Results for crystals of three elements: longitudinal speed of sound, Young's modulus, density and Poisson's ratio

The table lists the longitudinal speed of sound, Young's modulus, density and Poisson's ratio of 12 crystals of three elements. All values were calculated with PBEsol in the unnamed code.

<table>
<tr><th>crystal</th><th>structure</th><th>longitudinal speed of sound (km/s)</th><th>Young's modulus (GPa)</th><th>density (g/cm³)</th><th>Poisson's ratio</th></tr>
<tr><td>TiAl5Rh</td><td>P4/mmm</td><td>7.071</td><td>173.8</td><td>4.3</td><td>0.2618</td></tr>
<tr><td>NbWMo2</td><td>Cmmm</td><td>5.862</td><td>306.6</td><td>12.2</td><td>0.3066</td></tr>
<tr><td>Ti3Co4Cu</td><td>R-3m</td><td>5.772</td><td>108.5</td><td>7.7</td><td>0.4116</td></tr>
<tr><td>Na3ClF2</td><td>C2/m</td><td>4.634</td><td>39.0</td><td>2.5</td><td>0.3101</td></tr>
<tr><td>NbCo6Mo</td><td>P-6m2</td><td>6.874</td><td>366.4</td><td>10.0</td><td>0.2826</td></tr>
<tr><td>Al5InP6</td><td>P3m1</td><td>6.972</td><td>106.4</td><td>2.8</td><td>0.2861</td></tr>
<tr><td>Hg2SeS</td><td>Cm</td><td>3.067</td><td>39.9</td><td>7.9</td><td>0.3782</td></tr>
<tr><td>TiNbMo2</td><td>F-43m</td><td>5.745</td><td>162.1</td><td>8.7</td><td>0.3712</td></tr>
<tr><td>Lu3GaO6</td><td>R-3</td><td>5.357</td><td>181.9</td><td>9.1</td><td>0.3194</td></tr>
<tr><td>TaW2Mo</td><td>P4/mmm</td><td>5.206</td><td>331.9</td><td>16.7</td><td>0.3051</td></tr>
<tr><td>YAl3O6</td><td>R3</td><td>8.560</td><td>268.8</td><td>4.6</td><td>0.2712</td></tr>
<tr><td>TiMoGe2</td><td>P4mm</td><td>6.042</td><td>231.8</td><td>7.9</td><td>0.2677</td></tr>
</table>

The density is highest for TaW2Mo and lowest for Na3ClF2. The values are 16.7 g/cm³ and 2.5 g/cm³. The density tends to follow the Young's modulus. It is mostly higher where the Young's modulus is higher. Check YAl3O6 and TiNbMo2 for yourself. YAl3O6 has the higher Young's modulus (268.8 GPa, against 162.1 GPa for TiNbMo2), yet its density (4.6 g/cm³) is lower than that of TiNbMo2 (8.7 g/cm³). 5 crystals in the table contain molybdenum. Their mean density is 11.1 g/cm³. The others average 5.6 g/cm³.